## Surface energy and mean nearest-neighbour distance of films that contain silicon

This table holds surface energy and mean nearest-neighbour distance for 12 films that contain silicon. The values come from PET-MAD-S 1.6 calculations run in UPET.

| crystal | crystal structure | film | surface energy (J/m²) | mean nearest-neighbour distance (Å) |
|---|---|---|---|---|
| Ga2SiTe(11-20) | P3m1 | 6.2 Å | 0.6 | 2.458 |
| SiGeO4(010) | Pc | 14.1 Å | 1.6 | 1.639 |
| SiSe2(110) | I-42d | 8.5 Å | 0.5 | 2.210 |
| Ni3Si(111) | Cu3Au type | 4.0 Å | 2.2 | 2.388 |
| W2MoSi6(001) | C222 | 19.8 Å | 1.9 | 2.520 |
| ZrSi(010) | Cmcm | 19.8 Å | 2.0 | 2.603 |
| CaSi2(11-20) | R-3m | 3.8 Å | 0.9 | 2.518 |
| W2MoSi5Ge(010) | Cm | 6.8 Å | 2.1 | 2.547 |
| MgSiN2(100) | Pna2_1 | 10.6 Å | 2.0 | 1.776 |
| Pt2SiGe(100) | Pmma | 7.4 Å | 0.6 | 2.455 |
| Sc2Pt3Si2(010) | Pbam | 8.7 Å | 1.9 | 2.539 |
| LaSi(010) | Pnma | 6.0 Å | 1.0 | 2.759 |

No crystal here exceeds the mean nearest-neighbour distance of LaSi(010), which is 2.759 Å, and none falls below that of SiGeO4(010), which is 1.639 Å. Knowing the surface energy of a crystal in this table tells little about its mean nearest-neighbour distance.